**Films with (100) faces: density of states near the Fermi level, surface energy, mean nearest-neighbour distance and work function**

For 15 films with (100) faces, density of states near the Fermi level, surface energy, mean nearest-neighbour distance and work function were computed with GPAW 26.7.0 at the PBE level and are collected below.

```
crystal        crystal structure    film  DOS within 0.2 eV of the Fermi level (states/eV per atom)  surface energy (J/m²)  mean nearest-neighbour distance (Å)  work function (eV)
CsO2(100)                 I4/mmm  11.2 Å                                                       2.25                  0.190                                 1.90                3.66
VW(100)                     Cmmm   9.3 Å                                                       1.75                  3.529                                 2.60                4.01
TiPt(100)                   Pmma   9.3 Å                                                       1.25                  1.806                                 2.68                4.31
TiSi2(100)                  Cmcm   3.5 Å                                                       1.16                  2.051                                 2.44                4.40
NbV(100)                    Cmmm   9.6 Å                                                       1.14                  2.251                                 2.60                3.60
TiAg(100)                 P4/nmm   7.3 Å                                                       0.99                  1.587                                 2.78                3.60
Nb2AsP(100)                 Imm2   5.1 Å                                                       0.81                  2.383                                 2.49                4.56
WSi2(100)                 I4/mmm   8.1 Å                                                       0.61                  2.654                                 2.56                4.99
ZrTiSi2(100)              Pmn2_1   5.6 Å                                                       0.54                  1.811                                 2.50                3.87
WGe2(100)                 I4/mmm   5.0 Å                                                       0.51                  1.621                                 2.57                4.67
CaCo2P2(100)              I4/mmm   5.8 Å                                                       0.50                  1.317                                 2.31                4.02
ZnAl2Ni(100)              P2_1/m   6.2 Å                                                       0.46                  1.062                                 2.51                4.10
Al3Ga(100)                P2_1/m  13.3 Å                                                       0.42                  0.634                                 2.82                4.15
AgTe2Se(100)              I4/mmm   5.8 Å                                                       0.38                  0.279                                 2.73                4.14
CaBe2Ge2(100)             P4/nmm  10.1 Å                                                       0.35                  0.905                                 2.48                4.07
```

In this set, density of states near the Fermi level and mean nearest-neighbour distance appear unrelated. Among all entries, Al3Ga(100) has the largest mean nearest-neighbour distance at 2.82 Å, while CsO2(100) has the smallest at 1.90 Å.